### Calculated maximum shift of a host atom and defect formation energy of point defects in crystals that contain oxygen

In this round I calculated maximum shift of a host atom and defect formation energy for 12 point defects in crystals that contain oxygen using MACE 0.3.16 with MACE-MPA-0, and I list the values here.

```
crystal     crystal structure                                                                  defect  max. shift of a host atom (Å)  defect formation energy (eV)
GaInCu2O4               P-6m2                                     Cu-on-In antisite, cell of 48 atoms                          0.089                         2.364
Ba3ZrHf2O9             P4/mmm                                            Hf vacancy, cell of 29 atoms                          0.101                        16.129
TaAlO4                   P2/c                                     Ta-on-Al antisite, cell of 24 atoms                          0.141                         1.575
AlIn2Cu3O6              P-3m1                                     Cu-on-Al antisite, cell of 48 atoms                          0.155                         5.381
NaAlO2                   R-3m  Al vacancy, +1.2% biaxial strain in the (0001) plane, cell of 27 atoms                          0.224                        11.284
Mg2Zn5O7                  R3m                               O vacancy (site 1 of 7), cell of 41 atoms                          0.307                         5.867
CsInO2               P6_3/mmc                                            In vacancy, cell of 31 atoms                          0.339                         6.708
ZrHf3O8                  Amm2                              Hf vacancy (site 1 of 2), cell of 23 atoms                          0.368                        16.281
HfZn2SnO6                  R3                                            Hf vacancy, cell of 39 atoms                          0.519                        15.318
MgIn4CdO8               F-43m                     O vacancy (next to 3 In and 1 Mg), cell of 27 atoms                          0.607                         4.872
SiGeO4                     Pc                               O vacancy (site 1 of 4), cell of 23 atoms                          0.719                         3.651
Ca6HfO8                 Fm-3m                                        O interstitial, cell of 31 atoms                          1.225                         0.796
```

Of the crystals in the table, the Hf vacancy in ZrHf3O8 has the highest defect formation energy (16.281 eV) and the O interstitial in Ca6HfO8 the lowest defect formation energy (0.796 eV). I see no clear relation between defect formation energy and maximum shift of a host atom in this table. Among the crystals that contain hafnium, 4 in all, the defect formation energy averages 12.131 eV, against 5.213 eV for the others.

All defects I consider are neutral. Their energies refer to atoms exchanged with the pure elements.